Here I collect 18 point defects in crystals that contain carbon together with their defect formation energy, outward shift of the neighbours and density of states near the Fermi level. All values come from my own r2SCAN calculations in VASP.

```
crystal    crystal structure                                               defect  defect formation energy (eV)  mean outward shift of neighbours (Å)  DOS within 0.4 eV of the Fermi level (states/eV per atom)
Si2GeSnC2               P3m1           C vacancy (next to 4 Si), cell of 23 atoms                          -0.3                                 -0.25                                                      0.168
TaNb2C3               I4/mmm  C vacancy (next to 5 Nb and 1 Ta), cell of 29 atoms                           0.5                                  0.11                                                      0.357
NbWC2                  P-6m2                         Nb vacancy, cell of 31 atoms                           3.9                                  0.01                                                      0.215
TaSiC2                   R3m  C vacancy (next to 3 Si and 1 Ta), cell of 27 atoms                           1.8                                 -0.08                                                      0.327
TaNbC2                   P-6           Ta vacancy (site 1 of 3), cell of 35 atoms                           6.3                                  0.40                                                      0.296
Si2GeC                   R3m                          C vacancy, cell of 27 atoms                          -0.6                                 -0.25                                                      0.161
Ti4C3N                 Pm-3m                    C-on-N antisite, cell of 32 atoms                           2.0                                  0.00                                                      0.211
Zr2TaC              P6_3/mmc                          C vacancy, cell of 31 atoms                           2.2                                  0.06                                                      0.778
HfTiC2                  R-3m                  Hf-on-Ti antisite, cell of 28 atoms                          -0.2                                  0.04                                                      0.136
ZrHfCN                   R3m                         Zr vacancy, cell of 27 atoms                           5.1                                  0.12                                                      0.162
TaNbC                   P3m1                          C vacancy, cell of 26 atoms                           3.2                                  0.05                                                      0.426
Hf2SnC              P6_3/mmc                  Hf-on-Sn antisite, cell of 32 atoms                           1.6                                  0.01                                                      0.405
Si5C3                   P3m1            C vacancy (site 2 of 3), cell of 31 atoms                          -0.9                                 -0.28                                                      0.093
Ge2PbC3                 P3m1           Ge vacancy (site 2 of 2), cell of 23 atoms                           3.9                                  0.11                                                      0.268
Hf2TiCN2                P3m1                         Ti vacancy, cell of 23 atoms                           4.4                                  0.09                                                      0.154
HfTi3C2N2               Pmmm   Ti vacancy (next to 2 C and 4 N), cell of 31 atoms                           4.9                                  0.12                                                      0.232
Hf2Ti2CN3                R3m   Ti vacancy (next to 3 C and 3 N), cell of 31 atoms                           5.3                                  0.09                                                      0.285
Zr3CN2                I4/mmm                          N vacancy, cell of 29 atoms                           3.7                                  0.08                                                      0.253
```

The outward shift of the neighbours ranges from -0.28 Å for the C vacancy in Si5C3 up to 0.40 Å for the Ta vacancy in TaNbC2. Where the outward shift of the neighbours is larger, the defect formation energy is mostly higher as well. Compare the C vacancy in TaNb2C3 and the Nb vacancy in NbWC2. The outward shift of the neighbours is 0.11 Å for the C vacancy in TaNb2C3 and 0.01 Å for the Nb vacancy in NbWC2, the defect formation energy 0.5 eV and 3.9 eV. Here the crystal with the larger outward shift of the neighbours has the lower defect formation energy, contrary to the trend. The mean outward shift of the neighbours is -0.21 Å for the 4 crystals that contain silicon and 0.09 Å for all others.

The defects are neutral, and their energies are for atoms exchanged with the pure elements.